The following table holds calculated values. It gives the distance to the site's neighbours, change in volume per atom, maximum atomic spin moment and gap between filled and empty levels for 8 point defects in crystals that contain titanium. The calculations used PBE in the unnamed code.

| crystal | crystal structure | defect | mean distance to neighbours (Å) | change in volume (%) | max. spin moment of an atom (μB) | gap between filled and empty levels (eV) |
|---|---|---|---|---|---|---|
| ZrTi2Pb3O9 | Cmm2 | Sb-doped, cell of 30 atoms | 1.956 | 3.53 | 0.10 | 0.1 |
| Ti4Bi2O11 | C2/m | Si-doped, cell of 34 atoms | 2.230 | −0.13 | 0.10 | 0.8 |
| ZrTiPb2O6 | P4mm | In-doped, cell of 30 atoms | 2.324 | 0.30 | 0.17 | 0.3 |
| TiO2 | Pnnm | 12.5% H, −1.5% biaxial strain in the (100) plane | 2.138 | 1.71 | 0.27 | 0.0 |
| Ti3Sn3N8 | P-6 | 4.17% C | 2.010 | 0.92 | 0.34 | 0.5 |
| TiNiO3 | R-3 | Al-doped, cell of 40 atoms | 1.959 | −0.60 | 1.46 | 0.0 |
| Ba2TiSnO6 | Fm-3m | Fe-doped, cell of 40 atoms | 1.982 | −0.28 | 3.06 | 0.0 |
| Ti2MnNiO6 | R3 | Cu-doped, cell of 40 atoms | 2.214 | −0.11 | 3.74 | 0.0 |

Crystals with a larger gap between filled and empty levels mostly have a smaller maximum atomic spin moment. Ti3Sn3N8 with 4.17% C and Sb-doped ZrTi2Pb3O9 form an exception. Ti3Sn3N8 with 4.17% C has the larger gap between filled and empty levels of the two, with 0.5 eV against 0.1 eV. Its maximum atomic spin moment, however, is larger, with 0.34 μB against 0.10 μB.